**Mean nearest-neighbour distance and formation energy for a set of crystals that contain calcium**

The following table collects the calculated mean nearest-neighbour distance and formation energy of 17 crystals that contain calcium. The calculations were carried out in UPET at the PET-OMat-S level.

| crystal | mean nearest-neighbour distance (Å) | formation energy (eV/atom) |
|---|---|---|
| CaMnSeS (R3m) | 2.73 | −1.2324 |
| SrCaMg4Sb4 (P2/m) | 2.97 | −0.7227 |
| CaLiP (P-62m) | 2.76 | −1.0464 |
| CaAl2S4 (spinel) | 2.50 | −1.2559 |
| CaSb2 (P2_1/m) | 3.08 | −0.6005 |
| Ca2GaSn (Amm2) | 3.01 | −0.5763 |
| CaTi2S4 (spinel) | 2.53 | −1.4346 |
| CaLi2 (cubic Laves) | 3.26 | −0.0129 |
| CaMg2CdI2N2 (Cmm2) | 2.33 | −0.6452 |
| CaLiAs (P-62m) | 2.84 | −1.0550 |
| SrCaMg2H8 (P-3m1) | 1.91 | −0.2223 |
| Ca3BN3 (P4/mmm) | 1.91 | −1.1357 |
| Ca2GaAgSe4 (I-42m) | 2.59 | −1.0822 |
| CaMgSi2Ge2 (R3m) | 2.62 | −0.1830 |
| CaC2 (P-1) | 1.70 | −0.0783 |
| CaMnCo10 (P6/mmm) | 2.47 | 0.1832 |
| CaPd2As2 (I4/mmm) | 2.68 | −0.7316 |

For the crystals in the table, the mean nearest-neighbour distance does not follow the formation energy in any evident way. With respect to the formation energy, the extremes are CaMnCo10 at 0.1832 eV/atom and CaTi2S4 at −1.4346 eV/atom.

Not all of these crystals are necessarily accessible in practice. Calculations of this kind do not settle the question, and some of the crystals exist only on paper.